**A table of calculated maximum atomic spin moment and mean nearest-neighbour distance for films with (111) faces**

The table lists the maximum atomic spin moment and mean nearest-neighbour distance of 14 films with (111) faces, calculated with PBEsol in the unnamed code.

| crystal | crystal structure | film | max. spin moment of an atom (μB) | mean nearest-neighbour distance (Å) |
|---|---|---|---|---|
| Mo3S2O4(111) | – | 8 Å, S at the surface | 1.2 | 2.161 |
| MnBe3(111) | Cu3Au type | 7.4 Å | 0.0 | 2.185 |
| FeNi3(111) | Cu3Au type | 8.1 Å | 2.9 | 2.414 |
| GaFe3(111) | Cu3Au type | 4.2 Å | 2.4 | 2.414 |
| Ni6CuAg(111) | – | 8 Å, Ag at the surface | 0.5 | 2.428 |
| Ni(111) | fcc | 10.0 Å | 0.7 | 2.431 |
| Fe2Ni3Pd3(111) | – | 8 Å, Pd at the surface | 2.9 | 2.444 |
| Fe2Ni3Pt3(111) | – | 8 Å, Pt at the surface | 2.9 | 2.454 |
| Fe6PdPt(111) | – | 8 Å, Pd at the surface | 2.8 | 2.546 |
| CoPt3(111) | Cu3Au type | 6.6 Å | 2.1 | 2.660 |
| TaMnPt6(111) | – | 9 Å, Ta at the surface | 3.8 | 2.671 |
| Zn2Co3Pt15(111) | – | 11 Å, Zn at the surface | 2.0 | 2.671 |
| MnPt3(111) | Cu3Au type | 4.5 Å | 3.9 | 2.694 |
| GdZrPt6(111) | – | 9 Å, Zr at the surface | 6.9 | 2.776 |

Crystals with a larger maximum atomic spin moment mostly showed a larger mean nearest-neighbour distance as well. The comparison of FeNi3(111) with Zn2Co3Pt15(111) ran counter to this: a maximum atomic spin moment of 2.9 μB against 2.0 μB came with a mean nearest-neighbour distance of 2.414 Å against 2.671 Å, so the mean nearest-neighbour distance of FeNi3(111) was smaller.